Crystals that contain sulfur: band gap, formation energy and density

In this table, 14 crystals that contain sulfur appear with their band gap, formation energy and density. None of the numbers were measured. All were calculated with optB88-vdW in SIESTA.

| crystal | band gap (eV) | formation energy (eV/atom) | density (g/cm³) |
|---|---|---|---|
| Pt2Te2SeS (P3m1) | 0.000 | -0.3460 | 9.16 |
| Hg3TeS2 (P3m1) | 0.000 | -0.3421 | 7.64 |
| WMoTe2S2 (P3m1) | 0.172 | -0.5668 | 7.45 |
| Hf3P2S3 (P-62m) | 0.000 | -1.3201 | 7.37 |
| Na2LiBi3S6 (C2/m) | 1.464 | -0.9849 | 5.08 |
| SnSeS (P2/m) | 0.469 | -0.4972 | 5.05 |
| Hf2TiNbS8 (Cmm2) | 0.000 | -1.5330 | 4.84 |
| ZrSeS (P2/m) | 0.349 | -1.7058 | 4.63 |
| MoSnS4 (P-6m2) | 0.000 | -0.6764 | 4.63 |
| TiMoS4 (P-6m2) | 0.000 | -1.3793 | 4.00 |
| Be4Se3S (P-43m) | 2.925 | -0.9259 | 3.79 |
| ZnBeS2 (P3m1) | 3.218 | -1.0001 | 3.31 |
| Mg7Se3S4 (R3m) | 2.768 | -1.5615 | 2.55 |
| NaLiAl2S4 (C222_1) | 3.427 | -1.4748 | 1.98 |

- At the top end of the density range stands Pt2Te2SeS with 9.16 g/cm³. The bottom end is NaLiAl2S4 with 1.98 g/cm³.
- Across the table, a smaller band gap is mostly found in crystals whose density is higher.
- Not every pair follows this. Na2LiBi3S6 has a higher density than TiMoS4, 5.08 g/cm³ against 4.00 g/cm³, yet its band gap is larger: 1.464 eV against 0.000 eV.
- In the comparison of WMoTe2S2 with Hf2TiNbS8, the tendency breaks down as well. The density is higher for WMoTe2S2 (7.45 g/cm³) than for Hf2TiNbS8 (4.84 g/cm³), but the band gap of WMoTe2S2, 0.172 eV, is larger than the 0.000 eV found for Hf2TiNbS8.
- The 3 crystals that contain tellurium have a mean density of 8.08 g/cm³. For the others, the mean is 4.29 g/cm³.